### Distance to the site's neighbours and change in volume per atom of point defects in crystals that contain gallium

The table lists the distance to the site's neighbours and change in volume per atom of 12 point defects in crystals that contain gallium, calculated with r2SCAN+rVV10 in VASP 6.6.1.

```
crystal	crystal structure	defect	mean distance to neighbours (Å)	change in volume (%)
Al3GaO6	R3	Ge-doped, cell of 40 atoms	2.063	2.2
Ga2In3Sb5	R3m	16.7% Cd	2.801	-0.5
AlGaPN	P3m1	Pb-doped, cell of 32 atoms	2.425	3.9
GaGe2BiTe5	P3m1	20% Br	3.278	2.2
GaSe	R3m	12.5% Br, −1.5% biaxial strain in the (0001) plane	2.722	0.0
Ti6AlGaC2	P4/mmm	16.7% Mg	2.103	1.4
Ga2SeS	P-6m2	Cl-doped, cell of 32 atoms	2.639	0.5
GaIn3N4	P3m1	O-doped, cell of 32 atoms	2.139	0.5
GaBSb2	R3m	14.3% Sn	2.739	2.0
Ga2TeSe	P6_3mc	Bi-doped, +0.8% biaxial strain in the (0001) plane, cell of 32 atoms	2.707	-0.4
GaInSe2	P6_3mc	Hg-doped, −1.5% biaxial strain in the (0001) plane, cell of 32 atoms	2.680	-1.5
AlGa4InSb6	P3m1	Hg-doped, cell of 36 atoms	2.764	0.7
```

Knowing the distance to the site's neighbours of a crystal in this table says little about its change in volume per atom. For the 4 crystals that contain aluminium, the mean distance to the site's neighbours is 2.339 Å, against 2.713 Å for the others. Compare GaBSb2 with 14.3% Sn and Bi-doped Ga2TeSe: distance to the site's neighbours 2.739 Å and 2.707 Å, change in volume per atom 2.0 % and -0.4 %. Similar in one, clearly apart in the other.